For 12 point defects in crystals that contain zirconium, the table gives the gap between filled and empty levels, outward shift of the neighbours and maximum shift of a host atom, as calculated with PBEsol in VASP.

```
crystal     crystal structure                                                       defect  gap between filled and empty levels (eV)  mean outward shift of neighbours (Å)  max. shift of a host atom (Å)
Zr3Si3N8                   R3                   N vacancy (next to 1 Si), cell of 27 atoms                                     0.307                                 -0.09                           0.53
Zr2SiGeO8               P-4m2          O vacancy (next to 1 Ge and 1 Zr), cell of 23 atoms                                     3.726                                 -0.29                           0.41
ZrHfTiGeO8                I-4                   O vacancy (next to 1 Ge), cell of 23 atoms                                     2.065                                 -0.32                           0.32
Li2ZrWO6                   R3                           Li-on-W antisite, cell of 40 atoms                                     0.000                                  0.17                           0.32
ZrHf2Se6                    –  Se vacancy (next to 2 Hf and 1 Zr), sheet, cell of 26 atoms                                     0.000                                  0.32                           0.32
ZrHfO4                   Pmmn                                 Hf vacancy, cell of 47 atoms                                     0.000                                  0.21                           0.25
ZrHfTeO3                    –                          Zr vacancy, sheet, cell of 23 atoms                                     0.000                                  0.13                           0.24
ZrTiO4                 Pmc2_1          O vacancy (next to 2 Ti and 1 Zr), cell of 23 atoms                                     0.059                                  0.04                           0.20
ZrSiO4               I4_1/amd                                 Zr vacancy, cell of 35 atoms                                     0.000                                  0.14                           0.18
ZrTi3O8                    Cm            Zr-on-Ti antisite (site 3 of 3), cell of 36 atoms                                     2.400                                  0.09                           0.13
ZrBeSi               P6_3/mmc                                 Si vacancy, cell of 23 atoms                                     0.000                                 -0.11                           0.11
ZrO2                   Pca2_1                    O vacancy (3-fold site), cell of 23 atoms                                     0.834                                  0.02                           0.08
```

Outward shift of the neighbours: maximum 0.32 Å (the Se vacancy in ZrHf2Se6), minimum -0.32 Å (the O vacancy in ZrHfTiGeO8). The gap between filled and empty levels tends to be smaller where the outward shift of the neighbours is larger. This does not hold for the Zr-on-Ti antisite in ZrTi3O8 and the Si vacancy in ZrBeSi. The outward shift of the neighbours of the Zr-on-Ti antisite in ZrTi3O8, 0.09 Å, exceeds the -0.11 Å of the Si vacancy in ZrBeSi, but the gap between filled and empty levels of the Zr-on-Ti antisite in ZrTi3O8 is larger: 2.400 eV against 0.000 eV. Average outward shift of the neighbours of the 4 crystals that contain silicon: -0.09 Å. Of the others: 0.08 Å.